Crystals that contain selenium: calculated effective hole mass, minimum direct gap and effective electron mass

The table gives the effective hole mass, minimum direct gap and effective electron mass of 13 crystals that contain selenium, all of which I computed at the GLLB-SC level using GPAW 26.7.0. The geometries come from an earlier relaxation with r2SCAN+D3(BJ), not from the method used for the properties.

```
crystal,structure,hole mass (mₑ),minimum direct gap (eV),electron mass (mₑ)
SiSe2,Ibam,1.39,3.5,0.709
AlSe,P-6m2,0.56,3.4,0.700
Sn3Se2S4,P-1,0.90,2.2,0.414
GaSe,P-6m2,0.33,1.8,0.144
GaSe,P6_3mc,0.32,1.7,0.144
SnSeS,Pm,0.54,1.7,0.591
WMoSe4,P-6m2,0.95,1.6,0.565
ZrSeS,C2/m,0.77,1.6,0.677
GaInSe2,P-6m2,0.31,1.3,0.131
GaInSe2,P3m1,0.30,1.2,0.131
HgPbSe2,R3m,1.09,1.2,0.277
Ga2TeSe,P6_3mc,0.29,1.1,0.139
GaIn3Se4,P3m1,0.24,1.0,0.122
```

Crystals with a larger effective electron mass tend to have a larger minimum direct gap as well. Compare WMoSe4 and GaSe (P-6m2). The effective electron mass of WMoSe4 is larger (0.565 mₑ against 0.144 mₑ), but its minimum direct gap is smaller (1.6 eV against 1.8 eV), contrary to the tendency. ZrSeS and Sn3Se2S4 form a further counterexample. Here ZrSeS has the larger effective electron mass, 0.677 mₑ compared with 0.414 mₑ for Sn3Se2S4, whereas its minimum direct gap, 1.6 eV, is smaller than the 2.2 eV found for Sn3Se2S4. The 6 crystals that contain gallium have a mean minimum direct gap of 1.4 eV, against 2.2 eV for the rest. The minimum direct gap ranges from 1.0 eV for GaIn3Se4 to 3.5 eV for SiSe2.